Table of density of states near the Fermi level and work function for sheets that contain selenium

Calculations with LDA in GPAW 26.7.0 gave the density of states near the Fermi level and work function listed here for 7 sheets that contain selenium. Before these calculations, the crystal structures were relaxed with PBE+D3(BJ).

```
crystal                    form  DOS within 0.2 eV of the Fermi level (states/eV per atom)  work function (eV)
MgSe3N                 2 layers                                                       0.18               5.567
ZrSnSe4                4 layers                                                       0.29               5.991
TiSe2                  4 layers                                                       0.31               5.627
ReMoSe4                2 layers                                                       0.43               4.466
ReMoSe2S2          single layer                                                       0.49               4.620
TaMoSe4                2 layers                                                       0.60               5.699
TaSe2      parallel, Se over Se                                                       0.82               5.669
```

The lowest density of states near the Fermi level in the table belonged to MgSe3N (0.18 states/eV per atom), the highest to TaSe2 (0.82 states/eV per atom). The work function and the density of states near the Fermi level did not appear to be related in any clear way here. Although TiSe2 and TaSe2 were nearly equal in work function (5.627 eV, 5.669 eV), the density of states near the Fermi level was 0.31 states/eV per atom for TiSe2 and 0.82 states/eV per atom for TaSe2.